The values of formation energy, effective electron mass, minimum direct gap and density below were calculated, not measured. They cover 8 crystals that contain oxygen and were obtained with r2SCAN in VASP.

```
crystal            formation energy (eV/atom)  electron mass (mₑ)  minimum direct gap (eV)  density (g/cm³)
GeSnO4 (C2)                           −1.5872                0.48                     3.17             3.76
CaSn2PbO6 (Pmm2)                      −1.9903                0.28                     3.07             7.14
MgZnGa2In2O8 (Pm)                     −2.0977                0.25                     2.22             5.95
AlAsO4 (P3_121)                       −2.2132                0.50                     4.97             3.34
MgSnO3 (R32)                          −2.3756                0.29                     3.13             5.66
Hf2GeO6 (C222)                        −2.9448                0.60                     5.09             4.48
HfSiO4 (P321)                         −3.2444                0.66                     5.11             3.74
ZrHfSi2O8 (Pm)                        −3.2754                2.09                     4.86             5.88
```

The density ranges from 3.34 g/cm³ for AlAsO4 to 7.14 g/cm³ for CaSn2PbO6. Crystals with a higher density mostly have a smaller minimum direct gap. One exception involves CaSn2PbO6 and MgZnGa2In2O8. Of the two, CaSn2PbO6 has the higher density, 7.14 g/cm³ to 5.95 g/cm³. Its minimum direct gap, at 3.07 eV, is larger than the 2.22 eV of MgZnGa2In2O8. A similar density does not mean a similar minimum direct gap. MgZnGa2In2O8 and ZrHfSi2O8 have 5.95 g/cm³ and 5.88 g/cm³, but 2.22 eV and 4.86 eV.